Below are 6 films with (110) faces with their work function, maximum atomic spin moment and density of states near the Fermi level, calculated with HSE06 using the unnamed code. The crystal structures were relaxed beforehand with r2SCAN.

| crystal | crystal structure | film | work function (eV) | max. spin moment of an atom (μB) | DOS within 0.2 eV of the Fermi level (states/eV per atom) |
|---|---|---|---|---|---|
| MnRhSb(110) | half-Heusler | 10.6 Å | 4.391 | 4.4 | 0.43 |
| TaAlCo2(110) | Heusler | 4.2 Å | 4.811 | 1.6 | 0.22 |
| TiAlAg2(110) | P4/mmm | 8.4 Å | 4.188 | 1.6 | 0.39 |
| VO2(110) | P4_2/mnm | 9.6 Å | 6.103 | 1.4 | 0.08 |
| Ta5CoMo4(110) | P4/mmm | 6.8 Å | 4.808 | 1.9 | 0.66 |
| Al5CoRu4(110) | P4/mmm | 4.2 Å | 4.702 | 1.7 | 0.39 |

The range of maximum atomic spin moment runs from 1.4 μB for VO2(110) up to 4.4 μB for MnRhSb(110). The density of states near the Fermi level mostly goes up with the maximum atomic spin moment. Compare MnRhSb(110) and Ta5CoMo4(110). The maximum atomic spin moment is 4.4 μB for MnRhSb(110) and 1.9 μB for Ta5CoMo4(110), so MnRhSb(110) has the larger maximum atomic spin moment. Still, its density of states near the Fermi level of 0.43 states/eV per atom is lower than the 0.66 states/eV per atom of Ta5CoMo4(110).